**The product of resistivity and mean free path, Drude plasma energy and density of states near the Fermi level of crystals that contain molybdenum as calculated**

This table holds calculated product of resistivity and mean free path, Drude plasma energy and density of states near the Fermi level for 8 crystals that contain molybdenum. I ran the calculations in VASP 6.6.1 at the PBEsol level. Unlike the other columns, the mean atomic mass comes from the formula, not from the calculations.

```
crystal,structure,resistivity × mean free path (×10⁻¹⁶ Ω m²),mean atomic mass (u),Drude plasma energy (eV),DOS within 0.2 eV of the Fermi level (states/eV per atom)
MoP2,C2/m,34.45,53,2.529,0.223
Nb2MoCN2,P-6m2,19.71,54,2.964,0.311
Ta3MoC2,P3m1,16.80,110,4.179,0.303
TaNb2MoC2,P3m1,15.62,81,3.977,0.366
AlNiRuMo,P4mm,8.84,71,4.851,0.732
Pt3Mo,I4/mmm,8.81,170,5.301,0.771
TaMo3,R-3m,8.57,117,7.261,0.448
Ta2Mo,Fmmm,5.64,153,7.908,0.862
```

Crystals with a larger product of resistivity and mean free path mostly have a lower Drude plasma energy. The tendency does not hold for Ta3MoC2 and TaNb2MoC2. The product of resistivity and mean free path of Ta3MoC2 is larger (16.80 ×10⁻¹⁶ Ω m² against 15.62 ×10⁻¹⁶ Ω m²), but its Drude plasma energy (4.179 eV) is higher than that of TaNb2MoC2 (3.977 eV). Of the crystals listed, MoP2 has the largest product of resistivity and mean free path (34.45 ×10⁻¹⁶ Ω m²) and Ta2Mo the smallest product of resistivity and mean free path (5.64 ×10⁻¹⁶ Ω m²).